## Calculated values of elastic constant C11, transverse speed of sound, volume per atom and shear modulus for crystals of three elements

For 17 crystals of three elements, the table gives the elastic constant C11, transverse speed of sound, volume per atom and shear modulus as we calculate them with r2SCAN, using the unnamed code.

| crystal | structure | C11 (GPa) | transverse speed of sound (km/s) | volume per atom (Å³) | shear modulus (GPa) |
|---|---|---|---|---|---|
| VMoN2 | P-6m2 | 671.5 | 5.5 | 9.3 | 236 |
| WMoN2 | P-6m2 | 652.3 | 3.6 | 10.2 | 167 |
| NbMoN2 | P-6m2 | 603.3 | 4.8 | 10.5 | 196 |
| Sc2AlN3 | I4/mmm | 455.1 | 6.4 | 10.5 | 170 |
| Si4GeC5 | P3m1 | 508.7 | 7.1 | 10.6 | 193 |
| Li2NbF6 | P-31m | 99.9 | 2.9 | 10.7 | 32 |
| Li2HfF6 | P-31m | 110.7 | 2.9 | 10.9 | 43 |
| Li2ZrF6 | P-31m | 108.6 | 3.3 | 10.9 | 41 |
| Si4SnC5 | P3m1 | 444.5 | 6.2 | 11.4 | 163 |
| Y2CuO4 | I4/mmm | 312.8 | 3.4 | 12.3 | 68 |
| CdBiO3 | R3 | 207.8 | 2.1 | 14.4 | 38 |
| ScIn3C3 | P6_3/mmc | 258.1 | 3.4 | 15.5 | 74 |
| LuIn3C3 | P6_3/mmc | 267.5 | 3.1 | 16.0 | 82 |
| Y3InN | Pm-3m | 185.8 | 3.4 | 22.3 | 70 |
| BaTiSe3 | cubic perovskite | 101.6 | 2.3 | 25.8 | 30 |
| KLuTe2 | R-3m | 64.7 | 1.9 | 34.4 | 21 |
| KGdTe2 | R-3m | 59.1 | 1.9 | 36.3 | 19 |

KGdTe2 gives the lowest elastic constant C11 we find in this table, 59.1 GPa, while VMoN2 gives the highest elastic constant C11, 671.5 GPa. We see elastic constant C11 and shear modulus move together in most rows: a crystal with a higher elastic constant C11 usually has a higher shear modulus. The tendency does not hold for WMoN2 and Si4GeC5. Although WMoN2 has the higher elastic constant C11 of the two, 652.3 GPa against 508.7 GPa, its shear modulus of 167 GPa is lower than the 193 GPa of Si4GeC5. The 3 crystals that contain molybdenum have a mean elastic constant C11 of 642.4 GPa, the others one of 227.5 GPa.